**Calculated minimum direct gap and mean nearest-neighbour distance across sheets that contain germanium**

Listed below are 9 sheets that contain germanium, each with its minimum direct gap and mean nearest-neighbour distance as calculated with r2SCAN in GPAW 26.7.0.

```
crystal     minimum direct gap (eV)  mean nearest-neighbour distance (Å)
GeBi2Te3Se                    0.636                                2.984
GeSnBi4Se8                    0.487                                2.825
GeBi2Se4                      0.605                                2.819
GeBiSbS4                      0.564                                2.666
GaGe2SbS5                     0.874                                2.592
GeSe2                         0.730                                2.556
HgGeBr6                       1.792                                2.542
GeSe                          2.818                                2.533
Ge2SeS3                       0.652                                2.427
```

With 2.818 eV, GeSe has the largest minimum direct gap in the table, and GeSnBi4Se8 has the smallest, at 0.487 eV. Crystals with a larger mean nearest-neighbour distance mostly have a smaller minimum direct gap. For GeBi2Te3Se, the mean nearest-neighbour distance of 2.984 Å exceeds the 2.666 Å of GeBiSbS4, yet its minimum direct gap is larger, 0.636 eV against 0.564 eV, contrary to the trend.